Crystals that contain vanadium, calculated product of resistivity and mean free path and density of states near the Fermi level

We calculated the product of resistivity and mean free path and density of states near the Fermi level of 7 crystals that contain vanadium with r2SCAN, using the unnamed code. The results are collected in the table. We did not relax the structures again. They had been relaxed earlier with PBEsol. Unlike the other columns, the mean atomic mass followed directly from the formula.

\begin{tabular}{lrrrr}
\hline
crystal & structure & resistivity × mean free path (×10⁻¹⁶ Ω m²) & DOS within 0.2 eV of the Fermi level (states/eV per atom) & mean atomic mass (u) \\
\hline
Nb2VCN2 & I4mm & 5.761 & 0.68 & 46.13 \\
VB2 & P6/mmm & 7.204 & 0.37 & 24.19 \\
Ti2VCN2 & I4mm & 8.043 & 0.44 & 31.12 \\
V3CdN & Pm-3m & 8.058 & 1.32 & 55.85 \\
VAl2 & P6/mmm & 11.419 & 0.91 & 34.97 \\
VGa2 & P6/mmm & 13.248 & 0.68 & 63.46 \\
HfVN2 & R3m & 20.562 & 0.35 & 64.36 \\
\hline
\end{tabular}

There was a general trend in the table for the mean atomic mass to be higher when the product of resistivity and mean free path was larger. Comparing Ti2VCN2 with Nb2VCN2 gave an exception. Ti2VCN2 had a larger product of resistivity and mean free path, 8.043 ×10⁻¹⁶ Ω m² against 5.761 ×10⁻¹⁶ Ω m², and still a mean atomic mass that was lower, 31.12 u against 46.13 u. In the series VB2 7.204 ×10⁻¹⁶ Ω m², VAl2 11.419 ×10⁻¹⁶ Ω m², VGa2 13.248 ×10⁻¹⁶ Ω m², where one element moved down its group, the product of resistivity and mean free path increased at every step.